## Calculated maximum atomic spin moment and maximum gap near the Fermi level for point defects in crystals that contain boron

Using CP2K with PBEsol, the maximum atomic spin moment and maximum gap near the Fermi level were calculated for 7 point defects in crystals that contain boron. The table below shows what came out. These calculations did not relax the structures themselves. The structures had already been relaxed with r2SCAN.

```
crystal     crystal structure                                              defect  max. spin moment of an atom (μB)  max. gap near the Fermi level (eV)
AlGaB2N4                 Amm2  N vacancy (next to 2 Al and 2 B), cell of 31 atoms                             0.448                                1.67
KZn2BBr2O3                R32                          Sb-doped, cell of 63 atoms                             0.908                                2.48
LiBO2                  P2_1/c                          Cl-doped, cell of 32 atoms                             0.591                                2.57
LuScB2O6                  R-3                        Sc vacancy, cell of 39 atoms                             0.356                                3.93
BaGeB2O6                  R-3                          Ga-doped, cell of 70 atoms                             0.089                                4.07
BPO4                      I-4                          Sn-doped, cell of 30 atoms                             0.174                                4.64
BaAlBO3F2               P-62c                        Ba vacancy, cell of 47 atoms                             0.188                                6.29
```

Comparing any two crystals in the table, the one with the larger maximum atomic spin moment will usually have the smaller maximum gap near the Fermi level. This is a general pattern rather than a rule without exceptions. The Ba vacancy in BaAlBO3F2 does not follow this pattern. Its maximum atomic spin moment of 0.188 μB is larger than the 0.089 μB of Ga-doped BaGeB2O6, yet its maximum gap near the Fermi level, 6.29 eV, is larger than that of Ga-doped BaGeB2O6 (4.07 eV).